Computed defect formation energy and density of states near the Fermi level for a set of niobium vacancies in crystals that contain nitrogen

We calculated the defect formation energy and density of states near the Fermi level of 9 niobium vacancies in crystals that contain nitrogen with PBEsol, using VASP, and the results are collected in the following table.

| crystal | crystal structure | defect | defect formation energy (eV) | DOS within 0.4 eV of the Fermi level (states/eV per atom) |
|---|---|---|---|---|
| TaNbN | P3m1 | Nb vacancy, cell of 26 atoms | 2.96 | 0.400 |
| ZrNb2CN2 | I4/mmm | Nb vacancy, cell of 29 atoms | 2.04 | 0.338 |
| Nb2CN | R-3m | Nb vacancy, cell of 27 atoms | 2.86 | 0.338 |
| TaNb2CN2 | P-6m2 | Nb vacancy, +1.5% biaxial strain in the (0001) plane, cell of 23 atoms | 4.33 | 0.330 |
| NbMoCN | P3m1 | Nb vacancy, cell of 35 atoms | 2.36 | 0.305 |
| HfTaNb2N4 | P3m1 | Nb vacancy (site 2 of 2), cell of 31 atoms | 3.02 | 0.290 |
| TaNbN2 | Pmma | Nb vacancy, cell of 31 atoms | 1.94 | 0.240 |
| TaNb7N8 | Fmm2 | Nb vacancy (site 1 of 4), cell of 31 atoms | 3.87 | 0.234 |
| NbN | WC type | Nb vacancy, cell of 35 atoms | 1.02 | 0.209 |

The density of states near the Fermi level ranges from 0.209 states/eV per atom for the Nb vacancy in NbN to 0.400 states/eV per atom for the Nb vacancy in TaNbN. Within this set, the defect formation energy does not vary in any consistent way with the density of states near the Fermi level. The mean density of states near the Fermi level is 0.328 states/eV per atom for the 4 crystals that contain carbon and 0.275 states/eV per atom for the rest of the set. Defect energies are reported for neutral defects, with the pure elements as the reservoirs for the exchanged atoms.